### Table of formation energy and Grüneisen parameter for a set of crystals that contain copper

Listed below are the formation energy and Grüneisen parameter of 8 crystals that contain copper. All values are calculated, with PBEsol as the method and Quantum ESPRESSO 7.5 as the program.

```
crystal      structure  formation energy (eV/atom)  Grüneisen parameter at 300 K
NiCu3       Cu3Au type                      0.0131                           2.0
AlCu2Ru          F-43m                     -0.1409                           1.9
HfInCu2        Heusler                     -0.2154                           1.9
Al2Cu           I4/mcm                     -0.1804                           1.8
AlCuO2        P6_3/mmc                     -2.1196                           1.1
GaCuO2        P6_3/mmc                     -1.3830                           1.1
Al2InCu3O6        C2/m                     -1.7700                           0.9
InCuO2        P6_3/mmc                     -1.1811                           0.6
```

The values of Grüneisen parameter are bounded by those of NiCu3 and InCuO2, at 2.0 and 0.6 respectively. A higher formation energy is, for the most part, accompanied by a larger Grüneisen parameter.

InCuO2 and AlCuO2 form an exception: the higher formation energy belongs to InCuO2 (-1.1811 eV/atom, compared with -2.1196 eV/atom), whereas its Grüneisen parameter (0.6) is smaller than that of AlCuO2 (1.1). For the 4 entries that contain oxygen, the mean Grüneisen parameter amounts to 0.9, as against 1.9 for the remainder.